### Density of states near the Fermi level and work function of films with (110) faces

The table lists density of states near the Fermi level and work function for 13 films with (110) faces. All values were calculated with vdW-DF-C09 in SIESTA 5.4.2.

| crystal | crystal structure | film | DOS within 0.2 eV of the Fermi level (states/eV per atom) | work function (eV) |
|---|---|---|---|---|
| V(110) | bcc | 8.4 Å | 1.597 | 4.5 |
| Co5Mo4Si6(110) | – | 9 Å, Mo at the surface | 0.945 | 4.8 |
| TiNbAl2Ag4(110) | – | 8 Å, Nb at the surface | 0.804 | 4.3 |
| V4Co5Si6(110) | – | 9 Å, V at the surface | 0.746 | 4.3 |
| TiTaAl2Ag4(110) | – | 8 Å, Ta at the surface | 0.660 | 4.4 |
| InNi2Sn(110) | Heusler | 6.7 Å | 0.587 | 4.4 |
| CoSi2(110) | – | 9 Å, Si at the surface | 0.561 | 4.9 |
| Li4Cd2CuAg(110) | – | 9 Å, Cu at the surface | 0.525 | 3.3 |
| Li2CdAg(110) | – | 9 Å, Ag at the surface | 0.518 | 3.4 |
| Ga4Ni3(110) | C2/m | 10.9 Å | 0.510 | 4.2 |
| Li4Cd2AgAu(110) | – | 9 Å, Au at the surface | 0.487 | 3.4 |
| Li4Cd2AgHg(110) | – | 9 Å, Hg at the surface | 0.421 | 3.3 |
| LiBi(110) | P4/mmm | 16.5 Å | 0.313 | 3.7 |

The density of states near the Fermi level ranges from 0.313 states/eV per atom for LiBi(110) to 1.597 states/eV per atom for V(110). A higher density of states near the Fermi level mostly goes with a larger work function here.

Compare TiNbAl2Ag4(110) (density of states near the Fermi level 0.804 states/eV per atom, work function 4.3 eV) with CoSi2(110) (density of states near the Fermi level 0.561 states/eV per atom, work function 4.9 eV). TiNbAl2Ag4(110) has the higher density of states near the Fermi level, yet the smaller work function. With almost equal density of states near the Fermi level, 0.518 states/eV per atom for Li2CdAg(110) and 0.510 states/eV per atom for Ga4Ni3(110), the two still differ clearly in work function (3.4 eV and 4.2 eV). The 5 crystals that contain lithium have a mean density of states near the Fermi level of 0.453 states/eV per atom, the others a mean of 0.801 states/eV per atom.